Calculations with LDA in CP2K supplied the distance to the site's neighbours and change in volume per atom for the 8 point defects in crystals that contain molybdenum listed here.

| crystal | crystal structure | defect | mean distance to neighbours (Å) | change in volume (%) |
|---|---|---|---|---|
| MoP | WC type | 5.56% S | 2.4229 | 0.0 |
| MoTeS | P6_3mc | 12.5% N | 1.9868 | −1.2 |
| MoS2 | P6_3/mmc | N-doped, cell of 24 atoms | 1.9875 | −1.4 |
| Mo5Ge3 | I4/mcm | 8.33% As | 2.6097 | 0.1 |
| MoSeS | R3m | 14.3% Cl | 2.4681 | −1.2 |
| MoTeSe | Pm | 25% Sb | 2.9657 | 2.1 |
| TiMoSi2 | Pmn2_1 | 12.5% Zr | 2.6539 | 1.4 |
| TiMoSeS3 | P3m1 | As-doped, cell of 24 atoms | 2.5843 | 0.2 |

- The distance to the site's neighbours ranges from 1.9868 Å for MoTeS with 12.5% N to 2.9657 Å for MoTeSe with 25% Sb.
- A larger distance to the site's neighbours usually goes along with a larger change in volume per atom, although the pattern is not strict.
- The trend fails for N-doped MoS2 against MoTeS with 12.5% N: N-doped MoS2 leads in distance to the site's neighbours (1.9875 Å against 1.9868 Å), but its change in volume per atom is smaller (−1.4 % against −1.2 %).
- Averaged over the 4 crystals that contain sulfur, the distance to the site's neighbours is 2.2567 Å. For the remainder, the average is 2.6631 Å.